Computed refractive index at 589 nm with excitons and exciton binding energy of crystals of two elements

Calculations with HSE06+BSE in VASP supplied the refractive index at 589 nm with excitons and exciton binding energy shown here for 7 crystals of two elements. Geometries come from an earlier relaxation with r2SCAN+D3(BJ). Mean atomic mass is not a calculated result but follows from the chemical formula.

| crystal | refractive index at 589 nm, with excitons | binding energy of the lowest direct exciton (eV) | mean atomic mass (u) |
|---|---|---|---|
| PdO2 (CdI2 type) | 3.676 | 0.31 | 46 |
| PtO2 (CdI2 type) | 3.131 | 0.65 | 76 |
| BeSe (P-3m1) | 2.498 | 0.55 | 44 |
| BeS (zinc blende) | 2.454 | 0.41 | 21 |
| BeS (wurtzite) | 2.429 | 0.51 | 21 |
| BeS (P-3m1) | 2.321 | 0.69 | 21 |
| SiS2 (Ibam) | 2.231 | 0.96 | 31 |

SiS2 has the largest exciton binding energy in the table, at 0.96 eV, and PdO2 the smallest, at 0.31 eV. Sorting by exciton binding energy shows a tendency: the larger the exciton binding energy, the lower the refractive index at 589 nm with excitons, with some departures. Consider PtO2 and BeS (zinc blende). Although the exciton binding energy of PtO2 is larger (0.65 eV against 0.41 eV), its refractive index at 589 nm with excitons is higher: 3.131 against 2.454.